A table of lattice parameter c and minimum direct gap for crystals of space group I-4m2 that contain arsenic

This table gathers 8 crystals of space group I-4m2 that contain arsenic and gives the lattice parameter c and minimum direct gap of each, as PBE+D3(BJ) predicts them in GPAW 26.7.0.

| crystal | c (Å) | minimum direct gap (eV) |
|---|---|---|
| AlIn2As3 | 17.859 | 0.340 |
| Al2GaAs2P | 16.766 | 1.407 |
| Al3AsP2 | 16.572 | 1.847 |
| Al3SbAs2 | 17.448 | 1.223 |
| Ga3As2P | 16.856 | 0.795 |
| Al2GaAs3 | 17.032 | 1.294 |
| Al3As2P | 16.787 | 1.808 |
| In3AsP2 | 17.830 | 0.296 |

The largest lattice parameter c belongs to AlIn2As3 (17.859 Å) and the smallest to Al3AsP2 (16.572 Å). Crystals with a larger minimum direct gap mostly have a smaller lattice parameter c. Compare AlIn2As3 with In3AsP2. The minimum direct gap is larger for AlIn2As3, 0.340 eV against 0.296 eV, and still the lattice parameter c of AlIn2As3 is larger: 17.859 Å against 17.830 Å.